**Calculated density of states near the Fermi level, change in volume per atom and distance to the site's neighbours of point defects in crystals that contain germanium**

The following table summarizes the density of states near the Fermi level, change in volume per atom and distance to the site's neighbours calculated for 15 point defects in crystals that contain germanium, where every calculation used LDA in CP2K 2026.2.

```
crystal,crystal structure,defect,DOS within 0.4 eV of the Fermi level (states/eV per atom),change in volume (%),mean distance to neighbours (Å)
SiGe2Sn,R3m,25% C,0.09,-13.22,2.2130
GeSn3C2,P6_3mc,16.7% Ga,0.13,-4.25,2.1304
Ge3Sn,P3m1,11.1% P,0.16,-1.41,2.4838
LaCu2Ge2,I4/mmm,10% Si,0.25,-0.53,2.3710
Zr5Ge3,P6_3/mcm,8.33% Ga,0.51,0.17,2.9147
GaGe2BiTe5,P3m1,5% Br,0.36,0.43,3.1264
Si4GeC3,P-43m,6.25% Ga,0.17,0.69,2.1250
Ge,diamond,"As-doped, cell of 32 atoms",0.19,0.74,2.4823
Ge2Sn,P3m1,"In-doped, cell of 24 atoms",0.14,1.66,2.5862
Si2GeC,P-4m2,25% Al,0.14,1.67,2.0363
Si7Ge4SnC4,P3m1,14.3% Ga,0.13,1.79,2.0741
Ti4Si7Ge,C2,14.3% Al,0.43,1.84,2.8272
TiVSiGe,Pmm2,12.5% In,0.69,1.91,2.7805
Si2Ge5C,P3m1,20% In,0.16,4.64,2.1745
Si7Ge3C4,R3m,25% P,0.24,10.59,2.2496
```

A higher density of states near the Fermi level is mostly found in crystals whose distance to the site's neighbours is also larger. This trend does not hold for every pair, however. Of In-doped Ge2Sn and Si7Ge3C4 with 25% P, In-doped Ge2Sn has the larger distance to the site's neighbours (2.5862 Å against 2.2496 Å), yet its density of states near the Fermi level (0.14 states/eV per atom) is lower than that of Si7Ge3C4 with 25% P (0.24 states/eV per atom).